Volume per atom and net spin moment per atom of crystals of three elements

I ran 10 crystals of three elements through VASP at the PBE+U level. The table gives their volume per atom and net spin moment per atom.

| crystal | volume per atom (Å³) | net moment per atom (μB) |
|---|---|---|
| VS2O6 (P2_1/c) | 15.1 | 0.1 |
| La8Mn4O17 (C2) | 14.3 | 0.6 |
| RbV4O9 (Ama2) | 17.1 | 0.2 |
| Gd3ReO7 (Cmcm) | 13.8 | 2.1 |
| Eu4Ga12Pd (Im-3m) | 20.9 | 0.0 |
| SrVF6 (Cmme) | 13.0 | 0.1 |
| RbV4O10 (C2/m) | 14.5 | 0.1 |
| Eu10Hg3Ru (P6_3/mmc) | 35.3 | 5.4 |
| EuCuC4 (I4/mmm) | 13.8 | 1.1 |
| Sr4V6O13 (I-43m) | 19.0 | 0.5 |

Eu10Hg3Ru has the largest volume per atom, at 35.3 Å³. SrVF6 has the smallest, at 13.0 Å³. In this set, volume per atom and net spin moment per atom look unrelated.